For 14 crystals of two elements we calculated the effective electron mass, effective hole mass and band gap with revPBE in FLEUR MaX-R8.1, and the table collects the results. We took the structures as relaxed with PBEsol and did not relax them again. Unlike the other columns, the mean atomic mass is fixed by the formula alone. One thing to remember about revPBE is that its band gaps are usually smaller than measured ones.

| crystal | structure | electron mass (mₑ) | hole mass (mₑ) | mean atomic mass (u) | band gap (eV) |
|---|---|---|---|---|---|
| CrSi2 | P6_422 | 0.82 | 1.092 | 36 | 0.373 |
| Li3Sb | P6_3/mmc | 0.28 | 0.447 | 36 | 0.489 |
| Na3Sb | P6_3/mmc | 0.08 | 0.231 | 48 | 0.549 |
| B2Te5 | I4/m | 0.32 | 0.302 | 94 | 0.648 |
| BAs | zinc blende | 0.30 | 0.233 | 43 | 1.208 |
| BP | zinc blende | 0.31 | 0.281 | 21 | 1.240 |
| CaTe | rock salt | 0.35 | 0.319 | 84 | 1.505 |
| GaP | zinc blende | 0.32 | 0.222 | 50 | 1.655 |
| GaN | wurtzite | 0.17 | 0.420 | 42 | 1.992 |
| TiO2 | I4_1/amd | 0.59 | 1.479 | 27 | 2.171 |
| SrSe | rock salt | 0.38 | 0.432 | 83 | 2.239 |
| CaS | rock salt | 0.42 | 0.501 | 36 | 2.386 |
| KH | rock salt | 0.53 | 1.235 | 20 | 3.651 |
| HfO2 | fluorite | 0.84 | 0.721 | 70 | 3.891 |

If you sort by effective electron mass, the effective hole mass tends to climb along with it. It is a tendency, not a strict rule. Not every pair fits. For GaP the effective electron mass is 0.32 mₑ and for GaN it is 0.17 mₑ, so GaP is ahead there. Its effective hole mass, however, is smaller: 0.222 mₑ for GaP, 0.420 mₑ for GaN.